Calculated values of effective electron mass, effective hole mass and band gap across crystals that contain aluminium

Using BLYP as implemented in SIESTA, we computed the effective electron mass, effective hole mass and band gap of 9 crystals that contain aluminium. The table below summarizes these values. The calculations start from structures that had already been relaxed with PBE. The mean atomic mass in the table is not a calculated result, but follows directly from the chemical formula.

```
crystal           mean atomic mass (u)  electron mass (mₑ)  hole mass (mₑ)  band gap (eV)
Al4GaAs4P (R3m)                     51                 0.1           0.218            1.3
AlGaIn2N4 (Cm)                      48                 0.1           0.328            0.9
Al2Ga3AsP4 (R3m)                    46                 0.1           0.226            1.4
BaAl2SnO6 (R3)                      41                 0.3           1.399            1.8
Al2GeSnO6 (R3)                      34                 0.7           1.913            1.2
ScAlGa2O6 (R3)                      31                 0.4           2.173            3.4
AlGaO3 (C2/m)                       29                 0.3           4.059            3.0
Al4P3N (R3m)                        27                 0.2           0.380            0.5
AlBO3 (R-3c)                        17                 0.9           1.341            6.0
```

There is a broad tendency for the effective electron mass to be larger in crystals whose effective hole mass is larger. Compare AlGaO3 with AlBO3. The effective hole mass is larger for AlGaO3 (4.059 mₑ against 1.341 mₑ), but the effective electron mass of AlGaO3 is smaller (0.3 mₑ against 0.9 mₑ). The largest effective hole mass in the table belongs to AlGaO3 (4.059 mₑ), and the smallest belongs to Al4GaAs4P (0.218 mₑ). Of the entries, 5 crystals contain oxygen, and their mean effective hole mass is 2.177 mₑ, whereas the remaining crystals average 0.288 mₑ. Measured band gaps are usually larger than those obtained with BLYP. Calculations of this kind do not show whether all of these crystals can be made, and some of them exist only on paper.